The table below lists densities of states near the Fermi level for 14 crystals of four elements, calculated with rev-vdW-DF2 in Quantum ESPRESSO 7.5. Structural relaxation was done beforehand with r2SCAN. The mean atomic mass needs no calculation, since it follows from the formula of each crystal.

\begin{tabular}{lrr}
\hline
crystal & DOS within 0.2 eV of the Fermi level (states/eV per atom) & mean atomic mass (u) \\
\hline
Ti2TaRu4W (P4/mmm) & 1.23 & 108 \\
CoNiPt2Si2 (R3m) & 0.32 & 94 \\
AlIn3Sb3N (P3m1) & 0.19 & 94 \\
Si3Ge3Pb2C2 (R3m) & 0.20 & 74 \\
ZrHfCN (Cm) & 0.24 & 74 \\
Hf2Si3Ge3C2 (R3m) & 0.51 & 68 \\
HfTiCN (Cm) & 0.32 & 63 \\
HfTiNb2N4 (P2/m) & 0.41 & 59 \\
AlMo4SiN2 (P-6m2) & 0.93 & 58 \\
Nb4AlSiN2 (P-6m2) & 0.40 & 57 \\
Zr4AlSiN2 (P-6m2) & 0.40 & 56 \\
K2AuPCl6 (Fm-3m) & 0.10 & 52 \\
Sr2ZrNbO6 (P4/mmm) & 0.22 & 46 \\
Ti4AlSiN2 (P-6m2) & 0.46 & 34 \\
\hline
\end{tabular}

Sorting by mean atomic mass does not bring the densities of states near the Fermi level into any recognisable order. Of all entries, Ti2TaRu4W shows the highest density of states near the Fermi level (1.23 states/eV per atom) and K2AuPCl6 the lowest (0.10 states/eV per atom).